# Calculated volume per atom and shear modulus for crystals that contain cobalt

For 10 crystals that contain cobalt, volume per atom and shear modulus were calculated with PET-OMat-S in UPET 0.3.1. The table sums up what came out.

| crystal | volume per atom (Å³) | shear modulus (GPa) |
|---|---|---|
| FeCo2Te4 (C2/m) | 19.75 | 44.0 |
| CdCoC2S6 (R-3) | 17.29 | 22.9 |
| Fe5CoSe6 (P-3m1) | 16.44 | 18.3 |
| Al4CoNiPt2 (P4/mmm) | 13.38 | 62.1 |
| Al5CoNiPt2Ru (Amm2) | 13.34 | 65.4 |
| Ti2Ta2Co5Ni (P4mm) | 13.26 | 64.7 |
| Ti3Co4Rh (R-3m) | 12.79 | 49.7 |
| Al2CoCu (P2_1) | 12.70 | 67.4 |
| Fe2Co3Ni2Pt (Fmm2) | 11.73 | 79.4 |
| Mn3Ga2Co3N2 (Pmmm) | 10.63 | 82.8 |

FeCo2Te4 comes out on top for volume per atom with 19.75 Å³, while Mn3Ga2Co3N2 sits at the bottom with 10.63 Å³. Sorting by volume per atom mostly sorts by shear modulus in reverse: crystals with a larger volume per atom generally show a lower shear modulus. The trend breaks for FeCo2Te4 and Fe5CoSe6. With 19.75 Å³ against 16.44 Å³, the volume per atom of FeCo2Te4 is larger, while its shear modulus of 44.0 GPa is higher than the 18.3 GPa of Fe5CoSe6.